We calculated the surface energy and mean nearest-neighbour distance of 8 films with (001) faces with MACE-MPA-0 in MACE. The table reports the results.

| crystal | crystal structure | film | surface energy (J/m²) | mean nearest-neighbour distance (Å) |
|---|---|---|---|---|
| SnO2(001) | Pbcn | 5.3 Å | 1.2 | 2.029 |
| CaBr2(001) | rutile | 4.4 Å | 0.2 | 2.824 |
| RuO2(001) | rutile | 7.8 Å | 1.7 | 1.917 |
| ScTaO4(001) | P2_1 | 10.3 Å | 1.6 | 1.993 |
| MgAl2Cu(001) | Cmcm | 10.7 Å | 1.2 | 2.528 |
| TaMo2(001) | Cmcm | 6.7 Å | 2.9 | 2.701 |
| NiSbS(001) | P2_13 | 11.9 Å | 0.5 | 2.397 |
| MgGeO3(001) | Pnma | 5.0 Å | 1.1 | 1.887 |

Within this set, knowing the mean nearest-neighbour distance of a crystal says little about its surface energy. The surface energy is highest for TaMo2(001) (2.9 J/m²). It is lowest for CaBr2(001) (0.2 J/m²).